**Crystals that contain lead: computed band gaps**

Below you will find band gaps of 8 crystals that contain lead. The numbers come from PBEsol calculations run in FLEUR. Before these calculations, the structures were relaxed with a different method, rev-vdW-DF2. Unlike the other columns, mean atomic mass follows from the chemical formula alone.

```
crystal      structure  mean atomic mass (u)  band gap (eV)
Pb2Bi2Te5        P-3m1                 163.4           0.00
PdPb2           I4/mmm                 173.6           0.00
Pb4Se3S           Pmm2                 137.2           0.24
Pb8Te2Se3S3         Pm                 140.4           0.34
PbO             P4/nmm                 111.6           1.23
PbIF            P4/nmm                 117.7           1.73
MgPbO2          P4/nmm                  65.9           1.75
SnPbCl4           C2/m                  78.0           2.39
```

Sorting by band gap mostly sorts by mean atomic mass in reverse: crystals with a larger band gap generally show a lower mean atomic mass. The trend breaks for Pb8Te2Se3S3 and Pb4Se3S. With 0.34 eV against 0.24 eV, the band gap of Pb8Te2Se3S3 is larger, while its mean atomic mass of 140.4 u is higher than the 137.2 u of Pb4Se3S. Although PbIF and MgPbO2 nearly match in band gap, at 1.73 eV and 1.75 eV, they are well apart in mean atomic mass, at 117.7 u and 65.9 u. Keep in mind that PBEsol tends to give band gaps below the measured values.